Calculated lattice parameter a and lattice parameter b of crystals of space group Cmm2 that contain phosphorus

The table lists the lattice parameter a and lattice parameter b of 7 crystals of space group Cmm2 that contain phosphorus, calculated with MACE-MPA-0 in MACE. No calculation is involved in the mean atomic mass, which is determined by the formula.

```
crystal,mean atomic mass (u),a (Å),b (Å)
Mg3Sb2As2P2,59,8.76,8.872
AlIn3Sb2P2,85,8.66,8.742
AlIn3As2P2,73,8.41,8.427
Ga2In2SbP3,73,8.28,8.368
Ga2In2AsP3,67,8.15,8.201
Al2In2AsP3,56,8.15,8.188
AlGa3P2N2,41,6.97,6.984
```

Crystals with a larger lattice parameter b tend to have a larger lattice parameter a. The 3 crystals that contain gallium have a mean lattice parameter a of 7.80 Å, the others one of 8.50 Å. Of the crystals listed, Mg3Sb2As2P2 has the largest lattice parameter a (8.76 Å) and AlGa3P2N2 the smallest lattice parameter a (6.97 Å). The results do not indicate which of these crystals can actually be made. Some of them have so far only been proposed on paper.